I have now computed electron affinity, ionisation energy, surface energy and minimum direct gap for 10 films that contain silicon with PBEsol, running Quantum ESPRESSO, and the results are collected in the following table.

```
crystal,crystal structure,film,electron affinity (eV),ionisation energy (eV),surface energy (J/m²),minimum direct gap (eV)
Zn2SiO4(010),Pbam,4.7 Å,3.45,5.20,1.1,1.7
BaSiN2(001),Cmce,7.6 Å,1.38,3.19,1.5,2.0
MgSiO3(100),C2/m,5.2 Å,3.42,6.38,1.1,3.0
ZrSiO4(100),I-4m2,9.3 Å,2.64,5.43,0.9,3.1
SiO2(0001),P3_221,10.9 Å,4.62,8.37,2.4,3.8
Li4SiGeO6(010),Cm,4.7 Å,1.86,5.92,0.6,4.1
Sc2Si2O7(110),C2/m,10.2 Å,3.01,7.24,1.0,4.3
SiCO4(110),C222_1,4.4 Å,2.27,8.58,0.5,6.4
Cs2SiF6(110),Fm-3m,9.4 Å,1.37,7.89,0.2,6.5
CsKSiF6(110),F-43m,9.1 Å,1.38,8.00,0.1,6.6
```

- Of the crystals in the table, SiO2(0001) has the largest electron affinity (4.62 eV) and Cs2SiF6(110) the smallest electron affinity (1.37 eV).
- I see a general tendency for a larger electron affinity to go with a higher surface energy.
- The trend fails for ZrSiO4(100) and BaSiN2(001). ZrSiO4(100) leads in electron affinity, 2.64 eV to 1.38 eV, and yet its surface energy of 0.9 J/m² is lower than the 1.5 J/m² of BaSiN2(001).
- Among the crystals that contain oxygen, 7 in all, the electron affinity averages 3.04 eV, against 1.38 eV for the others.